## Mean nearest-neighbour distance and surface energy of films that contain oxygen

Table 1 gives calculated values of mean nearest-neighbour distance and surface energy for 11 films that contain oxygen. The calculations used SevenNet-0 and were run in SevenNet 0.13.0.

```
crystal           crystal structure    film  mean nearest-neighbour distance (Å)  surface energy (J/m²)
Ti3Zn2O8(0001)                 R-3m   9.4 Å                                1.949                  0.261
HfTi2N2O(110)                  I4mm   4.3 Å                                2.033                  1.175
ZrO2(100)                    Pca2_1   5.3 Å                                2.035                  0.933
Ge2N2O(010)                  Cmc2_1   8.7 Å                                1.783                  1.458
TiO2(11-20)                  P6_222   9.5 Å                                1.835                  0.678
ZrSiO4(100)                   I-4m2   7.5 Å                                1.815                  0.426
CdO(001)                  rock salt  21.2 Å                                2.378                  0.512
Ca2CuO3(100)                   Immm   8.1 Å                                2.028                  1.325
MgZnO2(11-20)                   R3m   4.8 Å                                1.913                  1.146
ZrHfO4(010)                      Pc  10.6 Å                                2.027                  1.032
Sr2ScBiO6(11-20)                R-3   8.7 Å                                2.140                  0.902
```

Of the crystals listed, Ge2N2O(010) has the highest surface energy, at 1.458 J/m². The lowest surface energy belongs to Ti3Zn2O8(0001), at 0.261 J/m². The table shows no clear relation between the surface energy and the mean nearest-neighbour distance.